Listed below are 7 films that contain manganese with their density of states near the Fermi level, work function and maximum atomic spin moment, as computed with AM05 in SIESTA. Structural relaxation preceded these calculations and was performed with PBEsol.

```
crystal	crystal structure	film	DOS within 0.2 eV of the Fermi level (states/eV per atom)	work function (eV)	max. spin moment of an atom (μB)
RbMnTe2(100)	I-4m2	6.5 Å	0.37	3.52	4.5
MnNiTe2(11-20)	R-3m	5.7 Å	0.54	3.84	4.2
Mn2AsP(010)	Pmc2_1	17.7 Å	0.60	3.37	3.0
MnSi(001)	P2_13	6.7 Å	0.62	4.15	2.8
MnInNi2(110)	Heusler	4.2 Å	0.70	4.24	3.8
MnAs(001)	Pnma	6.0 Å	0.80	4.76	2.8
MnFeTe2(10-10)	P-3m1	10.6 Å	0.84	4.45	3.6
```

The density of states near the Fermi level and the work function tend to increase together across the table. Although Mn2AsP(010) has a higher density of states near the Fermi level than RbMnTe2(100) (0.60 states/eV per atom and 0.37 states/eV per atom), its work function of 3.37 eV is smaller than the 3.52 eV of RbMnTe2(100). The work function ranges from 3.37 eV for Mn2AsP(010) to 4.76 eV for MnAs(001).